Listed below are 16 crystals that contain antimony with their band gap and density. All values were calculated with r2SCAN+D3(BJ) in VASP 6.6.1.

```
crystal              band gap (eV)  density (g/cm³)
B3SbN4 (Imm2)                0.000              3.3
BSbAsP (R3m)                 0.000              5.4
GaBSbN (P-6m2)               0.000              4.7
B2SbN (Cmm2)                 0.000              4.2
Sb4Te5Se (P2/m)              0.195              6.3
Sc3SbTe6 (R3m)               0.250              5.5
Bi2Sb2Te5S (Cm)              0.361              6.8
SbP5 (Cm)                    0.407              3.6
AlInSbAs (Pmm2)              0.617              5.0
Bi2Sb2Se3S3 (R3m)            0.682              6.2
Al4GaSb2As3 (I-4m2)          1.042              4.3
CuSbP2Se6 (C2)               1.076              4.9
BiSbS4 (P-1)                 1.100              5.3
Al4Sb3P (P-43m)              1.217              3.9
AgSbP2Se6 (C2)               1.259              5.0
AuSbP2Se6 (C2)               1.264              5.6
```

The highest density in the table is found for Bi2Sb2Te5S (6.8 g/cm³), and the lowest for B3SbN4 (3.3 g/cm³). Within this table, the density gives no clear indication of the band gap. For the 3 crystals that contain tellurium, the mean density is 6.2 g/cm³. For the remaining ones, it is 4.7 g/cm³.